For 9 crystals that contain phosphorus I ran PBEsol calculations in VASP 6.6.1. The table gives the resulting volume per atom and formation energy. I took the mean atomic mass from the formula, not from the calculations.

| crystal | volume per atom (Å³) | mean atomic mass (u) | formation energy (eV/atom) |
|---|---|---|---|
| BP (R-3m) | 11.60 | 20.9 | −0.3373 |
| Zn4PC4N7 (P1) | 14.09 | 27.4 | −0.0140 |
| Ta2AsPO10 (C2) | 13.32 | 44.8 | −2.3708 |
| AlGa2InP3N (Cm) | 18.69 | 48.5 | −0.3125 |
| YCu2PS2 (I4/mmm) | 19.86 | 51.8 | −0.5431 |
| Na3PSe4 (I-43m) | 23.68 | 52.0 | −0.7403 |
| Cu4SiSn3P8 (C2) | 19.87 | 55.4 | −0.0414 |
| Cd2GeSnP4 (Aem2) | 23.69 | 67.5 | −0.0563 |
| TaNb3P4 (Cc) | 15.52 | 72.9 | −1.0818 |

A higher mean atomic mass tends to go with a larger volume per atom, though not in every case. TaNb3P4 and Na3PSe4 go against this. TaNb3P4 has the higher mean atomic mass (72.9 u against 52.0 u), yet its volume per atom is smaller: 15.52 Å³ against 23.68 Å³. The volume per atom is largest for Cd2GeSnP4, with 23.69 Å³, and smallest for BP, with 11.60 Å³. Calculations of this kind do not show whether all of these crystals can be made. Some exist only on paper.